Elastic constant C44 and Young's modulus of crystals of space group R-3m

Below are elastic constant C44 and Young's modulus of 9 crystals of space group R-3m. All values come from MACE-MPA-0 calculations in MACE 0.3.16.

```
crystal     C44 (GPa)  Young's modulus (GPa)
MnCdS2          25.17                     70
SrMgS2          36.47                     82
Hf2Al3Ir        93.88                    206
Co4AgPd3        65.39                    186
Ni4Pd           79.63                    230
KDyTe2          16.99                     43
NbMo             8.56                    199
Y4Hf3SnO14     103.05                    250
Mg6CdS7         39.28                    106
```

Where the Young's modulus is higher, the elastic constant C44 is mostly higher as well. The trend does not hold for NbMo and SrMgS2. With 199 GPa against 82 GPa, the Young's modulus of NbMo is higher, while its elastic constant C44, 8.56 GPa against 36.47 GPa, is lower. The mean Young's modulus is 86 GPa for the 3 crystals that contain sulfur and 186 GPa for the remainder. The highest Young's modulus is found for Y4Hf3SnO14 and the lowest Young's modulus for KDyTe2, at 250 GPa and 43 GPa.